Below you will find 10 point defects in crystals that contain platinum, each with its substitution energy and change in volume per atom as calculated in VASP with LDA.

\begin{tabular}{lrrrr}
\hline
crystal & crystal structure & defect & substitution energy (eV) & change in volume (\%) \\
\hline
HfPtSn2S8 & P3m1 & Se-doped, cell of 36 atoms & 0.345 & 0.6 \\
Mg2PtO4 & Imma & Ag-doped, cell of 28 atoms & 6.075 & 2.5 \\
PdPtSi2 & Pmn2\_1 & Ge-doped, cell of 32 atoms & 0.340 & 0.5 \\
PtSn2 & fluorite & Au-doped, cell of 24 atoms & 1.118 & 1.3 \\
InPt5Si & P4/mmm & Sb-doped, cell of 28 atoms & 1.866 & 2.6 \\
K2PtS2 & Immm & Fe-doped, cell of 35 atoms & 0.993 & -0.5 \\
K2PtBr6 & Fm-3m & S-doped, cell of 36 atoms & 2.068 & -0.8 \\
Mg2PtSi & P6\_3/mmc & Cu-doped, cell of 32 atoms & 2.584 & -0.3 \\
Al4CuPt & I422 & Cd-doped, cell of 24 atoms & 0.751 & 1.2 \\
NiPtSi2 & Pmn2\_1 & Zn-doped, cell of 32 atoms & 1.984 & 1.6 \\
\hline
\end{tabular}

Sb-doped InPt5Si has the largest change in volume per atom in the table, at 2.6 %. The smallest change in volume per atom belongs to S-doped K2PtBr6, at −0.8 %. Knowing the substitution energy of a crystal here tells you little about its change in volume per atom.

Each defect is neutral, and its energy is counted relative to the pure elements for any atoms added or removed.